**Calculated maximum gap near the Fermi level, change in volume per atom and distance to the site's neighbours for point defects in crystals that contain germanium**

We calculated maximum gap near the Fermi level, change in volume per atom and distance to the site's neighbours for 10 point defects in crystals that contain germanium with PBEsol, running GPAW 26.7.0. The values follow.

```
crystal,crystal structure,defect,max. gap near the Fermi level (eV),change in volume (%),mean distance to neighbours (Å)
SiGe,P3m1,"Bi-doped, cell of 36 atoms",0.204,1.94,2.673
Si7Ge3,R3m,"Sn-doped, cell of 30 atoms",0.325,1.53,2.548
Si3Ge5,Cm,"Sb-doped, cell of 32 atoms",0.409,1.76,2.635
GeO2,rutile,"Cl-doped, cell of 24 atoms",0.625,8.17,2.282
GeSnO4,P-42_1m,25% V,0.680,-2.43,1.946
GeC,zinc blende,6.25% P,0.944,3.44,2.276
SiGe5N8,Pm,"Ce-doped, cell of 28 atoms",1.300,4.52,2.143
Si4GeC5,I-4,"In-doped, cell of 40 atoms",1.425,1.52,2.150
Si3Ge3N8,P-6,12.5% O,2.157,3.46,1.938
Si2GeN4,R3m,"O-doped, cell of 28 atoms",2.326,1.05,2.007
```

The maximum gap near the Fermi level is largest for O-doped Si2GeN4 and smallest for Bi-doped SiGe. Distance to the site's neighbours and maximum gap near the Fermi level tend to move in opposite directions in this table. In-doped Si4GeC5 and GeSnO4 with 25% V go against this tendency. The distance to the site's neighbours of In-doped Si4GeC5 is 2.150 Å and that of GeSnO4 with 25% V is 1.946 Å, but the maximum gap near the Fermi level of In-doped Si4GeC5, 1.425 eV, is larger than that of GeSnO4 with 25% V, 0.680 eV. Averaged over the 3 crystals that contain nitrogen, the maximum gap near the Fermi level is 1.928 eV, against 0.659 eV for the rest.